### Data for crystals of three elements: calculated volume per atom and formation energy

Listed here are 17 crystals of three elements with their volume per atom and formation energy. These are calculated values, obtained with rev-vdW-DF2 in VASP 6.6.1, not measurements. The mean atomic mass listed here follows from the formula alone and is not an output of the calculations.

```
crystal   structure  volume per atom (Å³)  formation energy (eV/atom)  mean atomic mass (u)
MnGeCl6          R3                 23.55                      -1.009                 42.53
NiPt3S4         R3m                 16.99                      -0.328                 96.52
SnPbSe2      Pmn2_1                 28.30                      -0.497                120.96
La2Te2S        R-3m                 34.75                      -1.652                113.02
NbSnS4        P-6m2                 20.65                      -0.687                 56.64
TaMo3Se8       Pmm2                 20.80                      -0.707                 91.71
TaFeTe4       P-6m2                 25.13                      -0.177                124.53
WSnS4          P2/m                 21.06                      -0.538                 71.80
SnPbO2         P4mm                 18.98                      -1.363                 89.48
GeBi2Se4       R-3m                 25.67                      -0.086                115.21
GeSb2S4         R3m                 23.26                      -0.330                 63.48
InBN2          Pmma                 12.67                      -0.020                 38.41
Nb3WTe8        Imm2                 26.31                      -0.336                123.61
MoTeO6         Amm2                 12.16                      -1.343                 39.94
WSnSe4         P2/m                 23.99                      -0.283                103.07
PdPtS4       P2_1/c                 19.57                      -0.387                 71.62
AlGeTe3       P-31m                 29.94                      -0.235                 96.48
```

Broadly, the volume per atom follows the mean atomic mass: a higher mean atomic mass mostly goes with a larger volume per atom. Compare NiPt3S4 with MnGeCl6: the mean atomic mass of NiPt3S4 is higher (96.52 u against 42.53 u), while its volume per atom is smaller (16.99 Å³ against 23.55 Å³). This runs against the tendency. TaFeTe4 and La2Te2S likewise go against the tendency. Of the two, TaFeTe4 has the higher mean atomic mass (124.53 u, compared with 113.02 u for La2Te2S), and still its volume per atom of 25.13 Å³ is smaller than the 34.75 Å³ of La2Te2S. Of the crystals listed, La2Te2S has the largest volume per atom, at 34.75 Å³, and MoTeO6 has the smallest volume per atom, at 12.16 Å³. NiPt3S4 and AlGeTe3 have nearly the same mean atomic mass (96.52 u and 96.48 u), but clearly different volumes per atom: 16.99 Å³ and 29.94 Å³.